Computed isotopically pure lattice thermal conductivity at 300 K and Young's modulus for crystals of space group P-4m2

For 8 crystals of space group P-4m2, the table lists isotopically pure lattice thermal conductivity at 300 K and Young's modulus. These are calculated values, obtained with PET-OMAD-S in UPET 0.3.1. Unlike the other values, the mean atomic mass does not depend on the calculations, only on the formula.

| crystal | lattice thermal conductivity at 300 K, single isotopes (W/(m K)) | Young's modulus (GPa) | mean atomic mass (u) |
|---|---|---|---|
| Cd2TeS | 4.5 | 39 | 96.12 |
| CuInS2 | 8.7 | 64 | 60.62 |
| MgZnTe2 | 11.0 | 43 | 86.22 |
| ZnBeSe2 | 26.1 | 97 | 58.08 |
| ScAl2Ga3N6 | 71.3 | 206 | 32.68 |
| GaInN2 | 86.7 | 183 | 53.14 |
| AlBN2 | 112.4 | 412 | 16.45 |
| GaAlN2 | 138.6 | 269 | 31.18 |

Without a single exception, the ranking by Young's modulus runs exactly opposite to the ranking by mean atomic mass. AlBN2 has the highest Young's modulus in the table, at 412 GPa, and Cd2TeS the lowest, at 39 GPa.